**Calculated band gap and formation energy for crystals that contain oxygen**

For 8 crystals that contain oxygen the band gap and formation energy were computed with r2SCAN, using the unnamed plane-wave code, and the results are listed below. The mean atomic mass is listed for reference. It is fixed by the formula rather than computed.

| crystal | structure | mean atomic mass (u) | band gap (eV) | formation energy (eV/atom) |
|---|---|---|---|---|
| Lu3MgO | Pm-3m | 113.0 | 0.00 | −1.231 |
| Mg4Hg3O7 | R-3m | 57.9 | 0.00 | −1.720 |
| Ti3AsO2 | P-3m1 | 41.8 | 0.00 | −1.855 |
| W2SO5 | P4mm | 60.0 | 0.86 | −1.929 |
| Ba2HfRuO6 | P4/mmm | 65.0 | 0.00 | −2.826 |
| Hf2NbVO8 | I-4 | 52.4 | 0.88 | −3.255 |
| Zr2TiSiO8 | Cmmm | 32.2 | 2.06 | −3.263 |
| Ba2ScAl3O8 | P3 | 37.8 | 4.26 | −3.333 |

Crystals with a higher formation energy tend to have a smaller band gap, though this is a tendency rather than a strict rule. W2SO5 and Ba2HfRuO6 are a case where the trend breaks. Although W2SO5 has the higher formation energy, at −1.929 eV/atom versus −2.826 eV/atom, its band gap is larger, at 0.86 eV versus 0.00 eV.